Results for crystals that contain tellurium: band gap, effective electron mass and effective hole mass

You'll find 6 crystals that contain tellurium listed below together with their band gap, effective electron mass and effective hole mass, each calculated with MVS using VASP 6.6.1. The crystal structures themselves come from an earlier relaxation with HSE06.

```
crystal         structure  band gap (eV)  electron mass (mₑ)  hole mass (mₑ)
Ag2HgSiTe3O            Cm          1.321                0.21             0.5
Ag2HgSiTe3S            Cm          1.355                0.21             0.4
AlGa2Cd3Sb3Te3         Cm          1.678                0.12             0.2
AlAuTe2             I-42d          1.897                0.16             0.4
Zn2TeSe             P-4m2          2.506                0.18             0.4
Ag3Te2C3SN3            Cm          2.738                0.49             0.6
```

If you compare two crystals, the one with the larger effective hole mass usually has the larger effective electron mass as well. The effective electron mass is largest for Ag3Te2C3SN3, at 0.49 mₑ, and smallest for AlGa2Cd3Sb3Te3, at 0.12 mₑ. Averaged over the 3 crystals that contain silver, the effective electron mass is 0.30 mₑ. For the others it is 0.15 mₑ.